Effective electron mass and minimum direct gap of crystals that contain germanium

For this exercise I calculated the effective electron mass and minimum direct gap of 10 crystals that contain germanium with mBJ, running VASP, and collected the results in the table below. The crystal structures come from an earlier relaxation with PBE. Only the mean atomic mass is not a calculated result here. The formula determines it.

```
crystal             mean atomic mass (u)  electron mass (mₑ)  minimum direct gap (eV)
Mg2GeSnN4 (Pc)                      37.0               0.291                      3.0
SiGe2SnO8 (Pmmm)                    35.0               0.296                      3.1
SiGeSn2O8 (Cmm2)                    38.8               0.304                      2.9
ZrTiGe2O6 (P4/mmm)                  38.0               0.340                      2.5
Si2GeSnO8 (Pmmm)                    31.3               0.353                      3.4
Si4GeC5 (R3m)                       24.5               0.403                      4.3
Al2SiGeO7 (Cm)                      24.2               0.539                      5.3
MgGeSn2O6 (R3)                      43.0               0.866                      2.8
Hf5GeN8 (I-4)                       76.9               0.872                      3.0
TiGeO3 (Amm2)                       33.7               1.609                      2.5
```

No crystal in the table has an effective electron mass above that of TiGeO3 (1.609 mₑ) or below that of Mg2GeSnN4 (0.291 mₑ). Effective electron mass does not follow minimum direct gap here in any way I can make out. I split the table into the 5 crystals that contain silicon and the remaining ones. Their mean effective electron masses are 0.379 mₑ and 0.796 mₑ.